The table lists the calculated density of states near the Fermi level and formation energy of 7 crystals of two elements, obtained at the r2SCAN-L level with VASP 6.6.1.

| crystal | structure | DOS within 0.2 eV of the Fermi level (states/eV per atom) | formation energy (eV/atom) |
|---|---|---|---|
| SrMg3 | Fm-3m | 0.6 | −0.01 |
| AuPb | NiAs type | 0.4 | −0.11 |
| Nb3Sn | Pm-3n | 1.5 | −0.17 |
| Pt7Sn | Fm-3m | 1.2 | −0.18 |
| GaSe | P6_3/mmc | 0.4 | −0.32 |
| PdTe | NiAs type | 0.6 | −0.32 |
| Nb3Pt | Pm-3n | 1.3 | −0.39 |

At one end of the range was SrMg3, with a formation energy of −0.01 eV/atom. At the other was Nb3Pt, with −0.39 eV/atom. There was no obvious pattern connecting the formation energy to the density of states near the Fermi level in this set.